## Point defects in crystals that contain aluminium, computed change in volume per atom and distance to the site's neighbours

The table below lists the change in volume per atom and distance to the site's neighbours of 13 point defects in crystals that contain aluminium, calculated with PBE in VASP.

```
crystal    crystal structure                                                                 defect  change in volume (%)  mean distance to neighbours (Å)
Al2GaSb3                P3m1                                             Sn-doped, cell of 24 atoms                 2.827                            2.881
AlCu6Ir               P4/mmm                                             Ru-doped, cell of 32 atoms                −0.086                            2.616
DyAl2            cubic Laves                                                                 25% Hg                 6.533                            2.844
ZrAl3                 I4/mmm                                                               12.5% Ta                −1.201                            2.879
Al2Cu              CdI2 type                                              B-doped, cell of 27 atoms                −1.854                            2.764
AlGaBiSb                P3m1  Pb-doped, +0.75% biaxial strain in the (0001) plane, cell of 36 atoms                 0.673                            2.998
ZnAl4Pd                 I422                                             Ga-doped, cell of 24 atoms                 0.526                            2.676
Al2PN                    R3m                                                               7.14% Si                −0.702                            1.809
Al2InAsP2               P3m1                                                                 25% Cd                −0.705                            2.585
Hf3Al4C6                R-3m                                                               6.25% Sn                 1.101                            2.185
GaAlP2                  P3m1                                             In-doped, cell of 36 atoms                 1.319                            2.533
Nb3AlC2             P6_3/mmc                                                                 25% Ga                −0.109                            2.990
AlGa2N3                   Cm                                                                5.56% C                 0.739                            1.971
```

The distance to the site's neighbours ranges from 1.809 Å for Al2PN with 7.14% Si to 2.998 Å for Pb-doped AlGaBiSb. Within this set, the distance to the site's neighbours shows no evident dependence on the change in volume per atom. The mean distance to the site's neighbours is 2.309 Å among the 3 crystals that contain phosphorus and 2.680 Å among those that do not.